## Computed electron affinity, ionisation energy and band gap of single layers

The electron affinity, ionisation energy and band gap of 14 single layers were calculated with TPSS in VASP and are listed below. The crystal structures were relaxed beforehand with PBEsol.

| crystal | electron affinity (eV) | ionisation energy (eV) | band gap (eV) |
|---|---|---|---|
| HfSe2 | 4.98 | 5.531 | 0.56 |
| Hf4Se3S5 | 5.17 | 5.916 | 0.75 |
| BiPS3 | 4.78 | 5.616 | 0.84 |
| PtSnSe2S2 | 4.62 | 5.502 | 0.88 |
| Hf4SeS7 | 5.17 | 6.239 | 1.07 |
| WMoO4 | 5.39 | 6.564 | 1.17 |
| HfS2 | 5.14 | 6.399 | 1.26 |
| WMoS2O2 | 4.28 | 5.564 | 1.29 |
| Sb2S3 | 4.07 | 5.377 | 1.31 |
| GeS | 3.14 | 4.528 | 1.39 |
| PbS | 2.61 | 4.353 | 1.74 |
| GaBiS3 | 4.17 | 6.071 | 1.90 |
| InBr | 2.50 | 4.920 | 2.42 |
| InCl | 2.36 | 5.173 | 2.81 |

The largest band gap belongs to InCl, at 2.81 eV. The smallest belongs to HfSe2, at 0.56 eV. Crystals with a larger electron affinity mostly have a smaller band gap. This does not hold for WMoO4 and HfSe2. The electron affinity of WMoO4, 5.39 eV, exceeds the 4.98 eV of HfSe2, but the band gap of WMoO4 is larger: 1.17 eV against 0.56 eV. For the 4 crystals that contain selenium, the band gap averages 0.82 eV. For the remaining crystals it averages 1.61 eV.